The table below lists the minimum direct gap, ionisation energy and electron affinity of 16 single layers, all calculated with PBE0@PBE in GPAW. The crystal structures were relaxed beforehand with PBEsol, not with the method used for these values.

| crystal | minimum direct gap (eV) | ionisation energy (eV) | electron affinity (eV) |
|---|---|---|---|
| CaHBr | 6.25 | 7.7 | 1.5 |
| Ba3SO6 | 5.15 | 6.0 | 0.8 |
| Sb2O3 | 4.83 | 6.8 | 2.0 |
| NaAlI4 | 3.57 | 6.9 | 3.5 |
| MoO2 | 3.25 | 7.3 | 4.9 |
| WMoO4 | 3.25 | 7.2 | 4.6 |
| AlBAs2 | 2.86 | 5.8 | 2.9 |
| Al4Te2SeS | 2.58 | 6.4 | 3.4 |
| BiSbTeSe2 | 2.29 | 6.2 | 4.2 |
| SnSe | 2.17 | 5.5 | 3.3 |
| Bi3SbTe6 | 2.16 | 5.8 | 3.9 |
| AlBSb2 | 2.12 | 5.4 | 3.4 |
| HfPtSe4 | 1.97 | 5.7 | 4.4 |
| ZrHfSe4 | 1.85 | 6.2 | 4.4 |
| Sb2Te2Se | 1.77 | 5.3 | 3.8 |
| GeSb2Te4 | 1.57 | 5.2 | 3.7 |

Where the ionisation energy is higher, the minimum direct gap is usually larger too. An exception to watch for is ZrHfSe4. Its ionisation energy of 6.2 eV is above the 5.5 eV of SnSe, and still its minimum direct gap (1.85 eV) is smaller than that of SnSe (2.17 eV).

A further exception comes from comparing MoO2 with Ba3SO6. For ionisation energy, MoO2 reaches 7.3 eV and Ba3SO6 reaches 6.0 eV, so the ionisation energy of MoO2 is higher. Even so, the minimum direct gap of MoO2 (3.25 eV) is smaller than that of Ba3SO6 (5.15 eV). Of all the entries, CaHBr has the largest minimum direct gap, at 6.25 eV, and GeSb2Te4 has the smallest, at 1.57 eV.